The lattice parameter c and band gap of the 10 crystals of space group R-3c in the following table are calculated values, obtained with PBE+D3 as implemented in SIESTA.

```
crystal,c (Å),band gap (eV)
In2O3,14.704,0.81
GaBiO3,13.303,2.36
CaCO3,17.150,4.99
Al2O3,13.043,5.91
Al2S3,16.429,2.44
LiNO3,14.977,2.89
CdCO3,16.296,2.79
LaAlO3,13.144,3.84
LiBiO3,14.394,0.33
LaGaO3,13.405,3.34
```

The values give no clear sign that the lattice parameter c depends on the band gap here. Among the entries, CaCO3 has the largest lattice parameter c at 17.150 Å, while Al2O3 has the smallest, at 13.043 Å.